Films with (100) faces that contain phosphorus and their calculated ionisation energy and band gap

The table below gives the ionisation energy and band gap of 9 films with (100) faces that contain phosphorus. I calculated all values with PBEsol in GPAW 26.7.0. The structures used here had previously been relaxed with PBE.

| crystal | crystal structure | film | ionisation energy (eV) | band gap (eV) |
|---|---|---|---|---|
| In3SbAsP(100) | Imm2 | 8.9 Å | 4.645 | 0.604 |
| Ga2SbP(100) | Pmn2_1 | 8.3 Å | 5.150 | 1.239 |
| AlGa4P5(100) | Imm2 | 7.8 Å | 5.487 | 1.286 |
| Ga3SbAsP(100) | Imm2 | 8.2 Å | 4.623 | 0.669 |
| Ga4InP5(100) | Imm2 | 7.9 Å | 5.388 | 1.266 |
| Al10Ga5As9P6(100) | – | 10 Å, P at the surface | 5.350 | 0.788 |
| AlGa2SbP2(100) | I-4m2 | 8.1 Å | 4.784 | 0.617 |
| Na3PSe4(100) | P-42_1c | 11.1 Å | 5.420 | 1.442 |
| AuPS4(100) | I-4 | 6.6 Å | 5.945 | 0.978 |

The table shows a general trend of higher ionisation energies in crystals with larger band gaps. The tendency does not hold for Ga4InP5(100) and AuPS4(100). The band gap is 1.266 eV for Ga4InP5(100) and 0.978 eV for AuPS4(100), so it is larger for Ga4InP5(100), whereas the ionisation energy of Ga4InP5(100) (5.388 eV) is lower than that of AuPS4(100) (5.945 eV). The ionisation energy is highest for AuPS4(100) and lowest for Ga3SbAsP(100), with values of 5.945 eV and 4.623 eV.